## Crystals that contain germanium and their minimum direct gaps

So far, 14 crystals that contain germanium have been calculated with PBEsol in SIESTA 5.4.2, and their minimum direct gaps are listed in the table. As input, the calculations used structures previously relaxed with r2SCAN. The mean atomic mass is not a calculated result but follows from the formula.

| crystal | mean atomic mass (u) | minimum direct gap (eV) |
|---|---|---|
| Si3GeO8 (P1) | 23.74 | 5.25 |
| Al2SiGeO7 (Cm) | 24.24 | 3.63 |
| ZrSi2GeO8 (C2) | 29.00 | 4.63 |
| Si2GeSnO8 (C2) | 31.29 | 3.41 |
| Si7Ge (R3m) | 33.65 | 1.26 |
| GeO2 (rutile) | 34.88 | 1.41 |
| Si3GeSn2N8 (Pm) | 36.17 | 2.17 |
| HfSi3Ge2N8 (Cc) | 37.15 | 2.98 |
| Si3Ge (P2/m) | 39.22 | 0.59 |
| Si10GeSn (Cm) | 39.35 | 0.77 |
| WSiGeO6 (P2) | 42.28 | 0.71 |
| GeSnO4 (R-3m) | 42.56 | 1.78 |
| Hf2TiGeO8 (P2) | 50.46 | 3.00 |
| SiGe7 (P3m1) | 67.06 | 0.15 |

The largest minimum direct gap in the table belongs to Si3GeO8, at 5.25 eV, and the smallest to SiGe7, at 0.15 eV. Looking across the table, mean atomic mass tends to fall as minimum direct gap rises, although the trend is not strict. For Hf2TiGeO8 and Si7Ge, things go the other way: Hf2TiGeO8 leads in minimum direct gap with 3.00 eV against 1.26 eV, but its mean atomic mass is higher, at 50.46 u compared with 33.65 u. Taking the 8 crystals that contain oxygen separately, their mean minimum direct gap is 2.98 eV, and that of the others 1.32 eV.